The table below lists the defect formation energy, outward shift of the neighbours and maximum shift of a host atom of 17 sodium vacancies, calculated with PET-OMat-S in UPET 0.3.1.

| crystal | crystal structure | defect | defect formation energy (eV) | mean outward shift of neighbours (Å) | max. shift of a host atom (Å) |
|---|---|---|---|---|---|
| NaCl | rock salt | Na vacancy, cell of 53 atoms | -1.2 | 0.108 | 0.11 |
| Na2Ti2Sb2O | I4/mmm | Na vacancy, cell of 34 atoms | 0.7 | -0.020 | 0.12 |
| NaAlSi | P4/nmm | Na vacancy, cell of 23 atoms | 1.0 | -0.049 | 0.13 |
| NaCdSb | Pnma | Na vacancy, cell of 23 atoms | 1.2 | -0.027 | 0.09 |
| NaZnAs | P4/nmm | Na vacancy, cell of 23 atoms | 1.2 | -0.046 | 0.09 |
| Na3CuO2 | Ibam | Na vacancy (11-fold site), cell of 23 atoms | 1.3 | -0.086 | 0.40 |
| NaPt3B | P6/mmm | Na vacancy (14-fold site), cell of 29 atoms | 1.5 | -0.056 | 0.46 |
| NaTi2O4 | spinel | Na vacancy, cell of 27 atoms | 1.6 | -0.007 | 0.06 |
| NaCrSe2 | R-3m | Na vacancy, cell of 27 atoms | 1.7 | 0.009 | 0.09 |
| NaLi3H4 | Pm-3m | Na vacancy, cell of 31 atoms | 1.8 | -0.030 | 0.19 |
| Na6S5O | P31m | Na vacancy (11-fold site), cell of 35 atoms | 1.8 | 0.868 | 0.91 |
| Na2PS3 | C2/m | Na vacancy (site 2 of 2), cell of 35 atoms | 2.4 | 0.028 | 0.32 |
| Na2Cu2TeO6 | C2/m | Na vacancy, cell of 32 atoms | 3.1 | 0.057 | 0.25 |
| Na6MnCl8 | Fm-3m | Na vacancy, cell of 29 atoms | 3.3 | 0.085 | 0.18 |
| KNaNbSbO6 | F-43m | Na vacancy, cell of 39 atoms | 3.5 | 0.057 | 0.06 |
| NaTi2BiO6 | R3 | Na vacancy, cell of 39 atoms | 3.6 | 0.067 | 0.08 |
| NaSbO3 | Fd-3m | Na vacancy, cell of 39 atoms | 3.7 | 0.068 | 0.17 |

Across these crystals, outward shift of the neighbours shows no clear dependence on maximum shift of a host atom. Each defect is neutral, and its energy is given for atoms exchanged with the pure elements.